**Germanium-doped crystals that contain silicon: substitution energy and change in volume per atom**

The following table gives substitution energy and change in volume per atom for 13 germanium-doped crystals that contain silicon. These are calculated values, obtained with SevenNet at the SevenNet-l3i5 level.

\begin{tabular}{lrrrr}
\hline
crystal & crystal structure & defect & substitution energy (eV) & change in volume (\%) \\
\hline
CoNi3Si2 & Pmc2\_1 & Ge-doped, cell of 24 atoms & 0.8 & 1.2 \\
W3MoSi8 & Pmmm & Ge-doped, cell of 24 atoms & 0.7 & 0.9 \\
Co2NiSi6 & P-3m1 & Ge-doped, cell of 36 atoms & 0.7 & 0.6 \\
CoNiSi4 & R-3m & Ge-doped, cell of 24 atoms & 0.6 & 0.9 \\
TiSi & Pnma & Ge-doped, cell of 32 atoms & 0.4 & 0.5 \\
CoNi3Si8 & Pm-3m & Ge-doped, cell of 24 atoms & 0.4 & 0.9 \\
TiTaSi4 & Amm2 & Ge-doped, cell of 30 atoms & 0.3 & 0.5 \\
Nb3Si & Pm-3n & Ge-doped, cell of 32 atoms & 0.3 & 0.4 \\
Si & diamond & Ge-doped, cell of 32 atoms & 0.0 & 0.5 \\
Ti3SiC2 & P6\_3/mmc & Ge-doped, cell of 48 atoms & -0.1 & 0.3 \\
Li2Si & R-3m & Ge-doped, cell of 24 atoms & -0.2 & 0.7 \\
Hf2SiSnO8 & I-4m2 & Ge-doped, cell of 48 atoms & -1.7 & -1.7 \\
Si4SnC5 & P3m1 & Ge-doped, cell of 40 atoms & -1.7 & -1.7 \\
\hline
\end{tabular}

There is a general tendency for the substitution energy to be higher where the change in volume per atom is larger. Ge-doped Li2Si and Ge-doped Nb3Si are an exception: the change in volume per atom of Ge-doped Li2Si is larger (0.7 % against 0.4 %), but its substitution energy of -0.2 eV is lower than that of Ge-doped Nb3Si (0.3 eV). The 4 crystals that contain nickel have a mean change in volume per atom of 0.9 %, against 0.0 % for the remainder. Energies are for neutral defects, referenced to the pure elements as the source and sink of atoms.